### Films that contain yttrium: density of states near the Fermi level and work function

This table holds 14 films that contain yttrium. For each one it gives the density of states near the Fermi level and work function, as calculated with PBE in VASP.

| crystal | crystal structure | film | DOS within 0.2 eV of the Fermi level (states/eV per atom) | work function (eV) |
|---|---|---|---|---|
| YNi(010) | Pnma | 6.2 Å | 0.7 | 3.5 |
| BaY2Si3(100) | – | 8 Å, Y at the surface | 1.1 | 3.8 |
| Y3Ag2(100) | P4/mbm | 8.3 Å | 1.3 | 3.4 |
| YMg(110) | CsCl type | 13.4 Å | 1.3 | 3.6 |
| YNi2Ge2(100) | I4/mmm | 8.1 Å | 0.7 | 4.2 |
| YPd2Sb2(100) | P4/nmm | 4.5 Å | 0.4 | 4.0 |
| Y2ClF(11-20) | R3m | 3.7 Å | 1.0 | 3.1 |
| YPb3(111) | Cu3Au type | 14.1 Å | 0.6 | 3.7 |
| NaY2ScS4(010) | C2/m | 9.7 Å | 0.4 | 2.6 |
| YS(001) | rock salt | 16.6 Å | 0.4 | 2.4 |
| Y2AlGe2Sn(100) | – | 10 Å, Y at the surface | 0.5 | 3.1 |
| YScP2(001) | – | 11 Å, Y at the surface | 0.1 | 3.9 |
| La3Y2C10(110) | – | 14 Å, Y at the surface | 0.3 | 2.9 |
| Y3CuAg(100) | – | 8 Å, Cu at the surface | 1.4 | 3.3 |

In this table, the work function and the density of states near the Fermi level show no clear relation. Y3CuAg(100) has the highest density of states near the Fermi level in the table, 1.4 states/eV per atom. YScP2(001) has the lowest, 0.1 states/eV per atom.